In this example, GPAW and PBEsol were used to calculate the band gaps for 9 crystals of space group Cc, and the results are collected in the table below. Only the mean atomic mass is not calculated here. It is simply derived from the formula of each crystal.

```
crystal	band gap (eV)	mean atomic mass (u)
Hf2N2O	2.32	80.2
Zr2N2O	1.98	45.3
ZrSi2N4	1.76	29.1
SiGeSnN4	1.54	39.4
Ga3AsP2	1.40	57.7
Sr2SeSO2	1.12	53.0
SiC	0.00	20.0
Ge3Sn	0.00	84.1
CdPdO3	0.00	53.4
```

- Even with almost the same mean atomic mass, 53.0 u for Sr2SeSO2 and 53.4 u for CdPdO3, these two crystals differ clearly in band gap, at 1.12 eV and 0.00 eV.
- A first guess might be that mean atomic mass and band gap go together, but in this table they show no clear relation.
- If we average separately, the 4 crystals that contain nitrogen reach a mean band gap of 1.90 eV, and the rest reach 0.50 eV.